For 11 point defects in crystals that contain titanium, the distance to the site's neighbours and change in volume per atom were computed at the PBEsol level with VASP. The table gives the results.

\begin{tabular}{lrrrr}
\hline
crystal & crystal structure & defect & mean distance to neighbours (Å) & change in volume (\%) \\
\hline
HfTiO4 & P2\_1/m & Zr-doped, cell of 24 atoms & 2.025 & 3.5 \\
Ti8N5 & P-4m2 & F-doped, cell of 26 atoms & 2.196 & 1.1 \\
Cs2TiCu2Se4 & P4\_2/mcm & Pt-doped, cell of 36 atoms & 2.503 & 0.5 \\
TiSn3Se4S4 & Cm & 25\% P & 2.323 & 9.5 \\
TiSi2 & Fddd & 25\% Nb & 2.683 & 1.0 \\
TiCdAsP & R3m & 12.5\% O & 2.392 & -1.8 \\
Ti2Mo2CN & I-4m2 & P-doped, cell of 30 atoms & 2.302 & 3.9 \\
TiNbAl6 & C2/m & 5.56\% Zn & 2.792 & -0.3 \\
ZrTiCN & P4/mmm & Mo-doped, cell of 32 atoms & 2.276 & -0.1 \\
SrCaTi2O6 & I-42m & Sb-doped, cell of 40 atoms & 1.971 & 1.4 \\
Ti2CuAu & P4mm & 25\% Zr & 2.955 & 5.1 \\
\hline
\end{tabular}

The change in volume per atom and the distance to the site's neighbours show no clear relation in this table. The distance to the site's neighbours is largest for Ti2CuAu with 25% Zr at 2.955 Å and smallest for Sb-doped SrCaTi2O6 at 1.971 Å.